Density, density of states near the Fermi level and mean nearest-neighbour distance for a set of crystals that contain boron

This table gives density, density of states near the Fermi level and mean nearest-neighbour distance for 11 crystals that contain boron. None of these values are measured. They come from RPBE calculations carried out in VASP. Unlike the other columns, the mean atomic mass follows from the chemical formula and needs no calculation.

\begin{tabular}{lrrrr}
\hline
crystal & density (g/cm³) & mean atomic mass (u) & DOS within 0.2 eV of the Fermi level (states/eV per atom) & mean nearest-neighbour distance (Å) \\
\hline
TiB2 (P6/mmm) & 4.408 & 23.16 & 0.14 & 1.972 \\
MnFeB2 (Pmc2\_1) & 6.589 & 33.10 & 0.51 & 1.986 \\
CoB (CsCl type) & 7.470 & 34.87 & 0.45 & 2.159 \\
SrB2 (P6/mmm) & 4.210 & 36.41 & 0.49 & 2.268 \\
ZrB2 (P6/mmm) & 5.982 & 37.61 & 0.10 & 2.080 \\
FeMoB2 (Pmc2\_1) & 7.586 & 43.35 & 0.58 & 2.012 \\
NbB (Cmcm) & 7.420 & 51.86 & 0.24 & 2.158 \\
MoB (Cmcm) & 8.407 & 53.38 & 0.47 & 2.096 \\
TaB (Cmcm) & 13.812 & 95.88 & 0.22 & 2.159 \\
TaB (rock salt) & 12.902 & 95.88 & 0.19 & 2.311 \\
WB (Cmcm) & 15.196 & 97.33 & 0.41 & 2.110 \\
\hline
\end{tabular}

The density of states near the Fermi level ranges from 0.10 states/eV per atom for ZrB2 to 0.58 states/eV per atom for FeMoB2. In this table there is no clear relation between the mean atomic mass and the density of states near the Fermi level.